The table lists the minimum direct gap and electron affinity of 10 films that contain silver. All values were calculated with LDA in GPAW 26.7.0. The structures come from an earlier relaxation with PBEsol.

| crystal | crystal structure | film | minimum direct gap (eV) | electron affinity (eV) |
|---|---|---|---|---|
| AgCl(001) | rock salt | 16.3 Å | 2.1 | 4.91 |
| AgGaS2(110) | I-42d | 16.0 Å | 1.3 | 4.74 |
| GaAgTe2(110) | I-42d | 6.7 Å | 0.9 | 4.68 |
| Li3Ag2I5(110) | – | 10 Å, Ag at the surface | 1.6 | 4.52 |
| Na2AgH3S3(100) | – | 11 Å, Ag at the surface | 1.5 | 4.43 |
| BaTiAg2Se4(001) | I222 | 4.2 Å | 1.5 | 4.33 |
| GaAgSe2(110) | I-42d | 4.2 Å | 2.3 | 4.07 |
| AgBiTeO(100) | P4/nmm | 8.1 Å | 0.2 | 4.03 |
| TaAgO3(11-20) | R-3c | 5.5 Å | 2.3 | 3.84 |
| AgBiO2(010) | C2/m | 5.3 Å | 1.3 | 3.81 |

Among these crystals, AgCl(001) has the largest electron affinity (4.91 eV) and AgBiO2(010) the smallest electron affinity (3.81 eV). No clear trend links the minimum direct gaps to the electron affinities in these data.